The table below gives the calculated densities of 12 crystals of two elements, obtained with PBE in the unnamed code. The mean atomic mass follows from the formula alone and needs no calculation.

```
crystal,density (g/cm³),mean atomic mass (u)
CaBe (NiAs type),1.80,24.55
Zn3Se (ReO3 type),2.87,68.78
CaZr (P4/mmm),3.85,65.65
Si2Ge (P-6m2),4.39,42.93
Si5As3 (Im-3m),4.61,45.65
Sn3C (Im-3m),6.67,92.04
Cd2As (P6/mmm),7.36,99.91
Hf2Sb3 (Pm-3m),7.55,144.45
PdGe2 (P6/mmm),7.62,83.89
Mo5Si (Cmmm),9.16,84.64
Cu2Os (I4/mmm),13.65,105.77
RhOs2 (cubic Laves),17.24,161.12
```

- The mean atomic mass generally follows the density: where one is higher, the other is usually higher.
- One exception is Si2Ge, whose density of 4.39 g/cm³ is higher than the 2.87 g/cm³ of Zn3Se, whilst its mean atomic mass, 42.93 u, is lower than 68.78 u.
- Zn3Se has heavier atoms than Si2Ge, but at 39.81 Å³ per atom against 16.25 Å³ they are spread out enough to make it the less dense crystal.
- A second case of this kind involves PdGe2 and Sn3C: with a density of 7.62 g/cm³ against 6.67 g/cm³, PdGe2 has the higher density of the two, but a mean atomic mass of 83.89 u, which is lower than the 92.04 u found for Sn3C.
- Although its atoms are heavier, Sn3C is the less dense of the two. Its volume per atom is 22.91 Å³, against 18.28 Å³ for PdGe2.
- The density ranges from 1.80 g/cm³ for CaBe to 17.24 g/cm³ for RhOs2.
- Hf2Sb3 and PdGe2 are close in density, 7.55 g/cm³ against 7.62 g/cm³, but not in mean atomic mass, 144.45 u against 83.89 u.